**Crystals that contain palladium: elastic constant C44, shear modulus and longitudinal speed of sound**

The table below lists the elastic constant C44, shear modulus and longitudinal speed of sound of 10 crystals that contain palladium, calculated with PBE in Quantum ESPRESSO.

| crystal | C44 (GPa) | shear modulus (GPa) | longitudinal speed of sound (km/s) |
|---|---|---|---|
| CaPd (CsCl type) | 26.59 | 21 | 3.9 |
| AuPdSn (I4/mmm) | 15.08 | 24 | 3.4 |
| ScZnAlPd (F-43m) | 57.55 | 34 | 5.0 |
| YPdBi (half-Heusler) | 38.52 | 37 | 3.8 |
| BePdF6 (R-3) | 52.91 | 41 | 5.0 |
| PdAs2 (Pa-3) | 33.68 | 47 | 4.8 |
| AuPd3 (Cu3Au type) | 70.61 | 47 | 4.1 |
| MnPd (P4/mmm) | 82.85 | 51 | 4.8 |
| BePd (CsCl type) | 78.43 | 65 | 5.6 |
| Be5Pd (F-43m) | 123.07 | 130 | 8.3 |

Of all crystals listed, Be5Pd shows the highest elastic constant C44 (123.07 GPa). At the other end of the range stands AuPdSn, with 15.08 GPa. In general, the elastic constant C44 is higher where the shear modulus is higher. The trend does not hold for all pairs. The shear modulus of PdAs2 is higher than that of ScZnAlPd (47 GPa against 34 GPa), but its elastic constant C44 is lower (33.68 GPa against 57.55 GPa).